Crystals that contain cobalt: degrees of spin polarisation near the Fermi level

The table lists the degrees of spin polarisation near the Fermi level of 9 crystals that contain cobalt, calculated with LDA in FLEUR MaX-R8.1. The crystal structures had been relaxed beforehand with a different method, PBEsol. The mean atomic mass follows from the formula alone and does not come from the calculations.

```
crystal            degree of spin polarisation (%)  mean atomic mass (u)
Fe2Co2Ni (I4mm)                               61.5                  57.6
CoCu3 (Imm2)                                  42.3                  62.4
Co6NiPt (P4/mmm)                              62.9                  75.9
Co6PdPt (P4/mmm)                              64.5                  81.9
CoPd (CsCl type)                              83.6                  82.7
CoPd (WC type)                                73.3                  82.7
AlCo2Pt (I4/mmm)                              37.5                  85.0
CoNiPt (P3m1)                                 68.5                 104.2
Co2Pt (CdI2 type)                             56.6                 104.3
```

The degree of spin polarisation near the Fermi level is highest for CoPd (CsCl type) and lowest for AlCo2Pt. No consistent trend connects the mean atomic mass with the degree of spin polarisation near the Fermi level in this table. Despite a similar mean atomic mass, 81.9 u for Co6PdPt and 82.7 u for CoPd (CsCl type), the two crystals differ clearly in degree of spin polarisation near the Fermi level: 64.5 % against 83.6 %. The mean degree of spin polarisation near the Fermi level is 73.8 % among the 3 crystals that contain palladium and 54.9 % among the others.